Mean nearest-neighbour distance and surface energy in a set of films that contain ruthenium

This table collects MACE-MPA-0 results for the mean nearest-neighbour distance and surface energy of 11 films that contain ruthenium. I performed the calculations with MACE.

| crystal | crystal structure | film | mean nearest-neighbour distance (Å) | surface energy (J/m²) |
|---|---|---|---|---|
| NiCuRu(010) | Imm2 | 7.2 Å | 2.5215 | 2.0 |
| Al2NiRu(110) | P4/mmm | 8.4 Å | 2.5133 | 1.9 |
| Al2Ru(110) | I4/mmm | 8.9 Å | 2.5595 | 1.4 |
| NbRuO4(100) | Cmmm | 9.7 Å | 1.9754 | 0.9 |
| RuAsN(100) | Pmn2_1 | 7.1 Å | 1.9394 | 0.6 |
| RuSe2(100) | Pnnm | 7.4 Å | 2.3929 | 1.4 |
| TaAlRu2(110) | P4/mmm | 6.6 Å | 2.6503 | 2.2 |
| RuP4(001) | P-1 | 4.7 Å | 2.2422 | 1.3 |
| IrRu2(100) | Immm | 8.1 Å | 2.6038 | 2.9 |
| FeRu2Sn(110) | Heusler | 4.3 Å | 2.5781 | 1.5 |
| Ru2AsP(010) | Pmc2_1 | 13.0 Å | 2.3058 | 1.8 |

- TaAlRu2(110) shows the largest mean nearest-neighbour distance in the table, 2.6503 Å, while RuAsN(100) shows the smallest, 1.9394 Å.
- Crystals with a larger mean nearest-neighbour distance tend to have a higher surface energy as well.
- An exception is found for Al2Ru(110) and Ru2AsP(010): the mean nearest-neighbour distance of Al2Ru(110) is larger (2.5595 Å against 2.3058 Å), yet its surface energy is lower (1.4 J/m² against 1.8 J/m²).
- The tendency fails as well for FeRu2Sn(110) against NiCuRu(010): the mean nearest-neighbour distance is larger for FeRu2Sn(110) (2.5781 Å vs. 2.5215 Å), but the surface energy of FeRu2Sn(110) is lower (1.5 J/m² vs. 2.0 J/m²).